Table of volume per atom, density, heat capacity at 300 K and longitudinal speed of sound for 14 crystals that contain germanium. The calculations were done in UPET with PET-OMAD-S.

| crystal | volume per atom (Å³) | density (g/cm³) | isobaric heat capacity at 300 K (J/(K·mol of atoms)) | longitudinal speed of sound (km/s) |
|---|---|---|---|---|
| MgGeO3 (R-3) | 9.8 | 4.9 | 18.15 | 7.82 |
| LiCo2Ge (Heusler) | 10.5 | 7.8 | 21.46 | 6.17 |
| Si7Ge (Amm2) | 20.3 | 2.8 | 20.49 | 7.40 |
| Ge5Sn (I-4m2) | 24.7 | 5.4 | 23.50 | 4.28 |
| Si3GeO8 (Immm) | 8.2 | 4.8 | 15.13 | 10.38 |
| Ni2SiGe3 (Pn-3m) | 14.6 | 6.9 | 23.70 | 4.91 |
| Hf4Ni4GeSn3 (P-43m) | 17.8 | 10.7 | 23.86 | 4.61 |
| Co4Si3Ge (R3) | 10.9 | 7.5 | 22.08 | 6.92 |
| YRu2Ge2 (I4/mmm) | 17.3 | 8.4 | 23.55 | 5.02 |
| Si2Ge (P3m1) | 20.8 | 3.4 | 21.15 | 6.48 |
| SiGe2Pb (P-4m2) | 25.9 | 6.1 | 23.31 | 3.78 |
| Ni4Si5Ge3 (P-43m) | 13.8 | 5.9 | 22.74 | 5.55 |
| NaAlGe (half-Heusler) | 20.9 | 3.2 | 23.87 | 5.35 |
| Ca3MgGe2 (Pn-3m) | 28.2 | 2.8 | 24.22 | 4.69 |

The heat capacity at 300 K of Ca3MgGe2 is highest in the table at 24.22 J/(K·mol of atoms), while that of Si3GeO8 is lowest at 15.13 J/(K·mol of atoms). Longitudinal speed of sound and heat capacity at 300 K tend to move in opposite directions here: where the longitudinal speed of sound is higher, the heat capacity at 300 K is mostly lower. Compare NaAlGe with SiGe2Pb: longitudinal speed of sound is 5.35 km/s and 3.78 km/s, heat capacity at 300 K is 23.87 J/(K·mol of atoms) and 23.31 J/(K·mol of atoms). So NaAlGe has the higher longitudinal speed of sound but the higher heat capacity at 300 K.